For 7 crystals of space group P3m1, the table gives the maximum atomic spin moments as calculated with optB88-vdW using VASP 6.6.1. All structures come from an earlier relaxation with PBE+D3(BJ). No calculation is needed for the mean atomic mass, which the formula fixes.

| crystal | max. spin moment of an atom (μB) | mean atomic mass (u) |
|---|---|---|
| Ti2VMoS8 | 0.74 | 41.6 |
| VMoSe2S2 | 0.72 | 61.5 |
| Zr3V2Se8S2 | 1.23 | 71.4 |
| Hf3V2Se8S2 | 1.23 | 88.9 |
| NbReSe2S2 | 0.00 | 83.5 |
| V2Sn3Se8S2 | 1.32 | 76.9 |
| Re2TeSe3 | 0.17 | 122.8 |

Of the crystals listed, V2Sn3Se8S2 has the largest maximum atomic spin moment, at 1.32 μB, and NbReSe2S2 the smallest, at 0.00 μB. The mean atomic mass and the maximum atomic spin moment vary here without a clear connection.

Such calculations leave open whether all of these crystals can be made. Several are known only on paper.